**Summary of surface energy and mean nearest-neighbour distance for films with (100) faces**

The following table contains calculated values of the surface energy and mean nearest-neighbour distance for 10 films with (100) faces. The calculations were performed in MACE 0.3.16 with MACE-MPA-0.

```
crystal        crystal structure    film  surface energy (J/m²)  mean nearest-neighbour distance (Å)
Zr3Hf2N5(100)               C2/m  13.9 Å                   2.51                               2.1881
HfW(100)                    Cmmm  11.7 Å                   2.10                               2.7940
ZrO2(100)                 P2_1/c  15.2 Å                   1.29                               2.0825
Mn2FeSn(100)                Ama2   6.4 Å                   1.27                               2.6149
Ti2SiGe(100)                C2/m   8.7 Å                   1.05                               2.6118
Sc2InN3(100)                C2/m   6.8 Å                   1.01                               2.2390
ZnAl4Ni(100)                I422   9.1 Å                   0.99                               2.4613
Al2GaP2N(100)              I-4m2   5.5 Å                   0.94                               2.1032
LiSc(100)                 P4/nmm   9.6 Å                   0.87                               2.9945
HfO2(100)               I4_1/amd   4.0 Å                   0.87                               1.9876
```

For ZrO2(100) and Mn2FeSn(100), the surface energy differs only slightly (1.29 J/m² against 1.27 J/m²), whereas the mean nearest-neighbour distance differs markedly (2.0825 Å against 2.6149 Å). Within this set of crystals, the mean nearest-neighbour distance shows no evident dependence on the surface energy. Separating the 3 crystals that contain hafnium from the rest gives mean surface energies of 1.83 J/m² and 1.06 J/m², respectively.